The table lists formation energy, mean nearest-neighbour distance and density for 9 crystals that contain titanium, calculated with PBE in VASP 6.6.1.

| crystal | structure | formation energy (eV/atom) | mean nearest-neighbour distance (Å) | density (g/cm³) |
|---|---|---|---|---|
| Ti3Co2Ni2Si5 | Pmm2 | -0.558 | 2.37 | 5.081 |
| TiCu | NiAs type | 0.341 | 2.48 | 5.620 |
| Ti4PdSi | P-6m2 | -0.474 | 2.55 | 5.688 |
| ScHfTiCuO6 | R3 | -2.832 | 1.99 | 6.087 |
| ZrTiNb2B8 | Cmmm | -0.884 | 2.00 | 6.088 |
| Ba3Ti2NbO9 | P4/mmm | -3.058 | 2.17 | 6.162 |
| TiNbCrN3 | P3m1 | -1.056 | 2.12 | 6.672 |
| Ti2GaCo3 | P6_3/mmc | -0.389 | 2.46 | 7.373 |
| TiCu4W | F-43m | 0.197 | 2.56 | 10.079 |

TiCu4W has the largest mean nearest-neighbour distance, 2.56 Å. ScHfTiCuO6 has the smallest, 1.99 Å. A larger mean nearest-neighbour distance generally goes with a higher formation energy, though not in every case. Ba3Ti2NbO9 and ZrTiNb2B8 go against this tendency. Ba3Ti2NbO9 has the larger mean nearest-neighbour distance (2.17 Å against 2.00 Å), yet its formation energy is lower: -3.058 eV/atom against -0.884 eV/atom. The mean nearest-neighbour distance of ScHfTiCuO6 and ZrTiNb2B8 is almost equal, 1.99 Å and 2.00 Å. Their formation energy differs clearly: -2.832 eV/atom against -0.884 eV/atom.